# Sheets that contain tin: layer spacing and mean nearest-neighbour distance

Below are layer spacing and mean nearest-neighbour distance of 14 sheets that contain tin, calculated with PBE+D3(BJ) using VASP.

```json
[
  {"crystal": "SiSnCS", "form": "turned 180°, Sn over Sn", "layer spacing (Å)": 7.0759, "mean nearest-neighbour distance (Å)": 2.01},
  {"crystal": "MgSn5O6", "form": "2 layers", "layer spacing (Å)": 4.8177, "mean nearest-neighbour distance (Å)": 2.15},
  {"crystal": "BeSnS2", "form": "3 layers", "layer spacing (Å)": 4.4598, "mean nearest-neighbour distance (Å)": 2.21},
  {"crystal": "Sn3PbO4", "form": "2 layers", "layer spacing (Å)": 4.9215, "mean nearest-neighbour distance (Å)": 2.23},
  {"crystal": "PtSnSe4", "form": "2 layers", "layer spacing (Å)": 5.5029, "mean nearest-neighbour distance (Å)": 2.56},
  {"crystal": "ZnSnSe2", "form": "parallel, Se over a hollow", "layer spacing (Å)": 7.8885, "mean nearest-neighbour distance (Å)": 2.57},
  {"crystal": "ZrSnSe2S2", "form": "3 layers", "layer spacing (Å)": 5.9470, "mean nearest-neighbour distance (Å)": 2.58},
  {"crystal": "Sn3SeS5", "form": "2 layers", "layer spacing (Å)": 5.8697, "mean nearest-neighbour distance (Å)": 2.59},
  {"crystal": "HfSn2Se5S", "form": "2 layers", "layer spacing (Å)": 6.0784, "mean nearest-neighbour distance (Å)": 2.64},
  {"crystal": "Sn4Se5S3", "form": "2 layers", "layer spacing (Å)": 5.9673, "mean nearest-neighbour distance (Å)": 2.65},
  {"crystal": "ZnSnTe2", "form": "3 layers", "layer spacing (Å)": 8.2108, "mean nearest-neighbour distance (Å)": 2.71},
  {"crystal": "HfSnTe3S", "form": "2 layers", "layer spacing (Å)": 6.4902, "mean nearest-neighbour distance (Å)": 2.75},
  {"crystal": "HgSnTeSe", "form": "4 layers", "layer spacing (Å)": 7.9754, "mean nearest-neighbour distance (Å)": 2.79},
  {"crystal": "GeSnBi4Se8", "form": "2 layers", "layer spacing (Å)": 13.2227, "mean nearest-neighbour distance (Å)": 2.83}
]
```

The mean nearest-neighbour distance and the layer spacing tend to move together: larger mean nearest-neighbour distance, larger layer spacing. Compare Sn3SeS5 and SiSnCS: the mean nearest-neighbour distance of Sn3SeS5 is larger (2.59 Å against 2.01 Å), while its layer spacing is smaller (5.8697 Å against 7.0759 Å).

Sn4Se5S3 is likewise an exception. Compared with ZnSnSe2, it has the larger mean nearest-neighbour distance (2.65 Å against 2.57 Å), while its layer spacing (5.9673 Å) is smaller than that of ZnSnSe2 (7.8885 Å). The largest layer spacing belongs to GeSnBi4Se8 (13.2227 Å) and the smallest to BeSnS2 (4.4598 Å).